This report covers 13 films that contain gallium. Their surface energy, band gap and electron affinity were obtained from PBE calculations carried out with SIESTA.

\begin{tabular}{lrrrrr}
\hline
crystal & crystal structure & film & surface energy (J/m²) & band gap (eV) & electron affinity (eV) \\
\hline
GaInSb2(11-20) & R3m & 9.1 Å & 0.4 & 0.72 & 3.75 \\
Ga2In3As2P3(010) & Cm & 8.3 Å & 0.5 & 1.31 & 3.73 \\
Al3GaSb2P2(11-20) & R3m & 8.3 Å & 0.5 & 0.95 & 3.95 \\
AlGaIn3Sb3N2(010) & Cm & 6.0 Å & 0.4 & 0.26 & 4.22 \\
GaP(11-20) & wurtzite & 3.9 Å & 0.6 & 2.01 & 3.67 \\
Ga3AsP2(010) & Imm2 & 11.8 Å & 0.8 & 1.05 & 3.93 \\
Ga2SbP(11-20) & P3m1 & 8.3 Å & 0.4 & 1.13 & 3.71 \\
AgGaS2(110) & I-42d & 4.1 Å & 0.3 & 2.61 & 3.68 \\
AlGa3InAs5(010) & Cm & 6.2 Å & 0.6 & 0.47 & 4.52 \\
Ga2SiTe(11-20) & P3m1 & 4.1 Å & 0.4 & 1.47 & 3.60 \\
ScGaIn2O6(11-20) & P-6m2 & 3.4 Å & 0.9 & 2.13 & 3.93 \\
GaIn4Sb5(010) & Cm & 9.3 Å & 0.4 & 0.77 & 3.69 \\
Li2AlGaO4(010) & C2/m & 5.8 Å & 1.7 & 2.85 & 3.18 \\
\hline
\end{tabular}

AlGa3InAs5(010) has the largest electron affinity in the table, at 4.52 eV, and Li2AlGaO4(010) has the smallest electron affinity, at 3.18 eV. There is a tendency in the table: a larger band gap mostly comes with a smaller electron affinity. The tendency does not hold for ScGaIn2O6(11-20) and GaIn4Sb5(010). The band gap of ScGaIn2O6(11-20) is larger, 2.13 eV compared with 0.77 eV, but its electron affinity, 3.93 eV, is larger than that of GaIn4Sb5(010), 3.69 eV. Of the crystals in the table, 3 contain arsenic. Their mean electron affinity is 4.06 eV, while the others have a mean of 3.74 eV.